# The static permittivity, mean nearest-neighbour distance, minimum direct gap and transverse speed of sound of crystals of three elements as calculated

This table holds calculated static permittivity, mean nearest-neighbour distance, minimum direct gap and transverse speed of sound for 10 crystals of three elements. I ran the calculations in VASP at the PBE level.

| crystal | static relative permittivity | mean nearest-neighbour distance (Å) | minimum direct gap (eV) | transverse speed of sound (km/s) |
|---|---|---|---|---|
| ScAl3N4 (Pm-3m) | 38.8 | 2.11 | 2.09 | 6.7 |
| PbTiO3 (P4mm) | 32.9 | 1.99 | 2.88 | 2.3 |
| LiBeAs (P6_3/mmc) | 23.1 | 2.42 | 1.84 | 3.3 |
| LaScO3 (P2_1/m) | 16.7 | 2.10 | 3.97 | 2.9 |
| Ca3PbF8 (Pm-3m) | 11.5 | 2.43 | 5.67 | 2.7 |
| Al4GaP5 (I-4m2) | 10.9 | 2.38 | 1.70 | 4.3 |
| Cs2BrCl (P4/mmm) | 9.9 | 3.70 | 4.45 | 1.3 |
| YPO4 (I4_1/amd) | 9.5 | 1.68 | 5.91 | 3.8 |
| Na4Br3Cl (Pm-3m) | 8.0 | 2.97 | 4.26 | 2.0 |
| Mg4TeSe3 (P-43m) | 7.6 | 2.63 | 2.09 | 2.1 |

The transverse speed of sound and the mean nearest-neighbour distance tend to move in opposite directions, with some exceptions. I note LiBeAs and PbTiO3 as one departure from the rule. The transverse speed of sound of LiBeAs (3.3 km/s) is higher than that of PbTiO3 (2.3 km/s), and still its mean nearest-neighbour distance, 2.42 Å, is larger than 1.99 Å. Compared with YPO4, ScAl3N4 is also out of line. Its transverse speed of sound is higher (6.7 km/s against 3.8 km/s), whereas its mean nearest-neighbour distance is larger (2.11 Å against 1.68 Å). Of the crystals listed, ScAl3N4 has the highest transverse speed of sound (6.7 km/s) and Cs2BrCl the lowest transverse speed of sound (1.3 km/s).